We calculate the mean nearest-neighbour distance, maximum atomic spin moment and electron affinity of 6 films that contain chromium. We use PBEsol and run the calculations in Quantum ESPRESSO 7.5. The table below shows the results.

| crystal | crystal structure | film | mean nearest-neighbour distance (Å) | max. spin moment of an atom (μB) | electron affinity (eV) |
|---|---|---|---|---|---|
| VCrO4(110) | Cmcm | 4.6 Å | 1.806 | 2.207 | 6.23 |
| YCrO3(001) | Pnma | 5.2 Å | 1.964 | 2.218 | 3.50 |
| TaCrO4(010) | Cmmm | 6.6 Å | 1.917 | 2.268 | 4.49 |
| NbCrO4(100) | I-4m2 | 7.7 Å | 1.895 | 2.281 | 4.58 |
| KCrS2(11-20) | R-3m | 7.2 Å | 2.497 | 2.680 | 3.20 |
| CsCrCl3(100) | C2/m | 12.4 Å | 2.596 | 3.306 | 2.89 |

At the top of the electron affinity scale stands VCrO4(110), with 6.23 eV. At the bottom stands CsCrCl3(100), with 2.89 eV. Rank the crystals by electron affinity. The ranking by mean nearest-neighbour distance is the same list read backwards.